# Calculated mean nearest-neighbour distance, surface energy and density of states near the Fermi level across films with (100) faces

We computed mean nearest-neighbour distance, surface energy and density of states near the Fermi level with r2SCAN in VASP for 6 films with (100) faces, and the table gives the results.

```
crystal       crystal structure    film  mean nearest-neighbour distance (Å)  surface energy (J/m²)  DOS within 0.2 eV of the Fermi level (states/eV per atom)
SrAl4(100)               I4/mmm  13.2 Å                                2.794                   0.84                                                        0.3
TaW(100)                   Cmmm   6.4 Å                                2.645                   3.78                                                        1.4
CoP(100)                   Pnma   5.0 Å                                2.163                   2.28                                                        0.8
VO2(100)               P4_2/mnm  11.3 Å                                1.849                   0.73                                                        0.3
Cu3Sn(100)                 Pmmn   8.5 Å                                2.601                   0.98                                                        0.3
ZrTi2N3(100)               C2/m   6.5 Å                                2.097                   1.28                                                        0.4
```

The density of states near the Fermi level and the surface energy move in the same direction for most of these crystals, with a higher density of states near the Fermi level generally meaning a higher surface energy.